## Crystals of space group P6_3/mmc: density, mean nearest-neighbour distance, bulk modulus and minimum direct gap

The density, mean nearest-neighbour distance, bulk modulus and minimum direct gap given here for 11 crystals of space group P6_3/mmc are computed values. They come from r2SCAN+rVV10 calculations carried out with the unnamed code.

| crystal | density (g/cm³) | mean nearest-neighbour distance (Å) | bulk modulus (GPa) | minimum direct gap (eV) |
|---|---|---|---|---|
| InTe | 5.6 | 2.81 | 22.7 | 0.8 |
| WTe2 | 9.5 | 2.72 | 40.4 | 1.1 |
| MoTe2 | 7.6 | 2.72 | 39.5 | 1.1 |
| InSe | 5.4 | 2.64 | 27.9 | 0.8 |
| WSe2 | 9.2 | 2.53 | 51.6 | 1.6 |
| MoSe2 | 6.8 | 2.53 | 49.9 | 1.5 |
| WS2 | 7.6 | 2.41 | 60.4 | 1.9 |
| Si | 2.3 | 2.35 | 98.4 | 1.4 |
| GaP | 3.4 | 2.24 | 43.0 | 1.2 |
| Ba3BPO3 | 4.7 | 2.14 | 50.9 | 1.9 |
| WO2 | 10.5 | 2.03 | 120.4 | 1.8 |

The minimum direct gap generally increases with the bulk modulus. This holds for most, though not necessarily all, of the crystals. The trend does not hold for Si and Ba3BPO3. Si has a higher bulk modulus than Ba3BPO3 (98.4 GPa and 50.9 GPa). Its minimum direct gap of 1.4 eV is still smaller than the 1.9 eV of Ba3BPO3. Of the crystals listed, 3 contain tellurium. These have a mean minimum direct gap of 1.0 eV, compared with 1.5 eV for the remainder.